Defect formation energy, maximum shift of a host atom and outward shift of the neighbours of lanthanum vacancies in crystals that contain oxygen

For 16 lanthanum vacancies in crystals that contain oxygen, defect formation energy, maximum shift of a host atom and outward shift of the neighbours were calculated with MACE-MPA-0 in MACE 0.3.16 and are tabulated below.

\begin{tabular}{lrrrrr}
\hline
crystal & crystal structure & defect & defect formation energy (eV) & max. shift of a host atom (Å) & mean outward shift of neighbours (Å) \\
\hline
LiLa4AuO8 & Cmmm & La vacancy (site 2 of 2), cell of 27 atoms & 11.922 & 0.354 & 0.24 \\
SrLaCuO4 & I4mm & La vacancy, cell of 34 atoms & 9.797 & 0.327 & 0.23 \\
LaCuSeO & P4/nmm & La vacancy, cell of 31 atoms & 7.810 & 0.252 & 0.25 \\
La2O3 & C2/m & La vacancy, −2.4\% biaxial strain in the (10-10) plane, cell of 29 atoms & 1.750 & 0.900 & 0.35 \\
LaYO3 & P2/m & La vacancy, cell of 29 atoms & 9.593 & 1.882 & 0.37 \\
La3Al3N2O6 & Cm & La vacancy (next to 1 N and 3 O), cell of 27 atoms & 8.206 & 0.317 & 0.14 \\
La2TiZnO6 & R-3 & La vacancy, cell of 29 atoms & 11.372 & 0.264 & 0.26 \\
LaAl2BiO6 & I-42m & La vacancy, cell of 39 atoms & 10.542 & 0.160 & 0.10 \\
LaAlO3 & Imma & La vacancy, cell of 39 atoms & 11.419 & 0.246 & 0.10 \\
LaGaO3 & R-3c & La vacancy, cell of 29 atoms & 11.433 & 0.179 & 0.18 \\
La2SO2 & P-3m1 & La vacancy, cell of 29 atoms & 8.958 & 0.443 & 0.43 \\
Ba2LaNbO6 & C2/m & La vacancy, cell of 39 atoms & 10.585 & 0.375 & 0.06 \\
La2SeO2 & P-3m1 & La vacancy, cell of 29 atoms & 8.955 & 0.428 & 0.42 \\
LaYAl2O6 & R32 & La vacancy, cell of 39 atoms & 11.995 & 0.101 & 0.10 \\
La3AlO & Pm-3m & La vacancy, cell of 39 atoms & 1.213 & 0.255 & 0.06 \\
NaLaZr2O6 & Imm2 & La vacancy, cell of 39 atoms & 10.430 & 0.388 & 0.34 \\
\hline
\end{tabular}

The maximum shift of a host atom ranges from 0.101 Å for the La vacancy in LaYAl2O6 to 1.882 Å for the La vacancy in LaYO3. Where the outward shift of the neighbours is larger, the maximum shift of a host atom is usually larger too. Compared with the La vacancy in Ba2LaNbO6, the La vacancy in LaCuSeO has a larger outward shift of the neighbours, 0.25 Å against 0.06 Å, but a smaller maximum shift of a host atom, 0.252 Å against 0.375 Å.

Defect energies are for neutral defects, with atoms exchanged with the pure elements.